# Band gap, lattice parameter b and lattice parameter c of crystals of space group Pm that contain arsenic

For 10 crystals of space group Pm that contain arsenic, the table gives band gap, lattice parameter b and lattice parameter c. The values come from PBE+D3(BJ) calculations that I run in CP2K 2026.2. I include the mean atomic mass for comparison, but it comes straight from the formula, not from the calculations.

```
crystal	band gap (eV)	b (Å)	mean atomic mass (u)	c (Å)
GaInAs2	0.0	4.1654	83.60	10.00
AlGaSbAs	0.2	4.1913	73.35	7.25
Ga5InSb2AsP3	0.2	4.1026	72.90	10.05
Ga3InAs3P	0.2	4.0539	72.47	8.14
AlIn3As2N2	0.0	3.6629	68.66	8.09
AlGa2InAs3P	0.6	4.0493	67.12	8.14
GaAlAs2	0.9	4.0154	61.64	9.58
Al3InAs3P	1.3	4.0422	56.44	8.11
Al4SbAs2P	0.7	4.0578	51.31	8.12
Al3InAs2P2	1.0	4.0070	50.94	6.96
```

As a rule, though not a strict one, a crystal with a higher mean atomic mass also has a larger lattice parameter b. Against this tendency, AlIn3As2N2 has a higher mean atomic mass than Al4SbAs2P (68.66 u against 51.31 u) and yet a smaller lattice parameter b (3.6629 Å against 4.0578 Å). AlIn3As2N2 has the smallest lattice parameter b, 3.6629 Å, and AlGaSbAs the largest, 4.1913 Å.